## Phonon-limited resistivity at 300 K and formation energy of crystals that contain nickel

For 12 crystals that contain nickel, phonon-limited resistivity at 300 K and formation energy were calculated with PBEsol using the unnamed plane-wave code. The results are given below.

| crystal | resistivity from phonons at 300 K (μΩ cm) | formation energy (eV/atom) |
|---|---|---|
| NiCu2Ag (I4/mmm) | 2.6 | 0.127 |
| Al3Ni2 (P-3m1) | 5.2 | -0.625 |
| Al3CoNiRu (P4mm) | 10.0 | -0.648 |
| Al3NiPtRu (P4mm) | 11.6 | -0.797 |
| Al2Ni (P-62m) | 18.3 | -0.445 |
| NiPtGe2 (Pmc2_1) | 18.5 | -0.440 |
| Nb2Al3Ni (P6_3/mmc) | 19.2 | -0.521 |
| CaNiBN (P4/nmm) | 40.4 | -0.939 |
| TaNi6Si4 (P-6m2) | 40.8 | -0.599 |
| NiMo3 (Pm-3n) | 49.6 | 0.022 |
| TiNi6Si4 (P-6m2) | 49.9 | -0.672 |
| V3Ni (Pm-3n) | 112.2 | -0.177 |

From these data, no systematic connection between formation energy and phonon-limited resistivity at 300 K can be stated. Of all entries, NiCu2Ag has the highest formation energy, 0.127 eV/atom, and CaNiBN the lowest, -0.939 eV/atom.